This section reports calculated density and lattice parameter c for 6 crystals of space group P42_12 that contain oxygen. All values were obtained with PBEsol as implemented in VASP.

| crystal | density (g/cm³) | c (Å) |
|---|---|---|
| WMoO6 | 5.79 | 7.9399 |
| WSO6 | 4.77 | 9.4374 |
| MoSO6 | 3.47 | 9.5166 |
| CrMoO6 | 3.75 | 8.8142 |
| ReMoO6 | 5.83 | 7.6020 |
| CrWO6 | 5.24 | 8.3875 |

As a rule, the crystals whose density is higher are those whose lattice parameter c is smaller. The tendency is not without exceptions. The tendency does not hold for WSO6 and CrMoO6: with 4.77 g/cm³ the density of WSO6 is higher than the 3.75 g/cm³ of CrMoO6, while the lattice parameter c of WSO6, 9.4374 Å, is larger than that of CrMoO6, 8.8142 Å.